# Crystals of space group P3m1, volume per atom and density

For 11 crystals of space group P3m1, volume per atom and density were calculated with PBEsol in VASP, and the table gives the results.

| crystal | volume per atom (Å³) | density (g/cm³) |
|---|---|---|
| AlGa3As2P2 | 21.44 | 4.338 |
| Al5GaSb6 | 29.22 | 4.429 |
| Al5In3Sb8 | 31.22 | 4.831 |
| Cd6TeS5 | 26.22 | 5.079 |
| Be3HgTe2S2 | 20.94 | 5.421 |
| La2LuScO6 | 13.82 | 7.132 |
| InAu2As2P | 23.91 | 7.982 |
| Ni3PdSiGe | 11.85 | 8.951 |
| MnFeCo | 10.04 | 9.353 |
| Fe2CuPd | 12.39 | 9.439 |
| Zr3Ta2 | 20.30 | 10.396 |

Where the density is higher, the volume per atom is mostly smaller. An exception is Zr3Ta2. Its density, 10.396 g/cm³, is higher than that of Ni3PdSiGe, 8.951 g/cm³, but its volume per atom, 20.30 Å³, is larger than the 11.85 Å³ of Ni3PdSiGe. The higher density of Zr3Ta2 compared with Ni3PdSiGe, despite its larger volume per atom, comes from heavier atoms: a mean atomic mass of 127.11 u against 63.87 u. Volume per atom values of 31.22 Å³ for Al5In3Sb8 and 21.44 Å³ for AlGa3As2P2 give another exception: the volume per atom of Al5In3Sb8 is larger, although its density is higher (4.831 g/cm³ against 4.338 g/cm³). Although the atoms of Al5In3Sb8 take up more room than those of AlGa3As2P2, Al5In3Sb8 is denser. The reason is the mean atomic mass, 90.84 u for Al5In3Sb8 against 55.99 u for AlGa3As2P2. Mean volume per atom: 27.29 Å³ for the 3 crystals that contain aluminium, 17.43 Å³ for the others.